Crystals that contain caesium: effective electron mass and effective hole mass

This table gives calculated values of the effective electron mass and effective hole mass for 6 crystals that contain caesium. The calculations used PBE+D3(BJ) as implemented in PySCF. Before these calculations, the structures were relaxed with a different method, PBEsol. The mean atomic mass follows from the formula alone and does not come from the calculations.

| crystal | structure | mean atomic mass (u) | electron mass (mₑ) | hole mass (mₑ) |
|---|---|---|---|---|
| CsKPb2Br6 | Amm2 | 106.58 | 0.3 | 0.286 |
| Cs2IBr | Pmma | 118.16 | 0.3 | 0.975 |
| Cs2IBr | P4/mmm | 118.16 | 0.3 | 0.781 |
| Cs2IBr | Pmmm | 118.16 | 0.3 | 0.996 |
| Cs2HgTeS | Pmc2_1 | 125.21 | 0.5 | 1.132 |
| CsPbIBr2 | Imma | 125.36 | 0.2 | 0.140 |

The effective hole mass ranges from 0.140 mₑ for CsPbIBr2 to 1.132 mₑ for Cs2HgTeS. There is a tendency for a larger effective electron mass to go with a larger effective hole mass.

Some of the crystals considered here exist only on paper, and calculations like these do not show whether all of them can be made.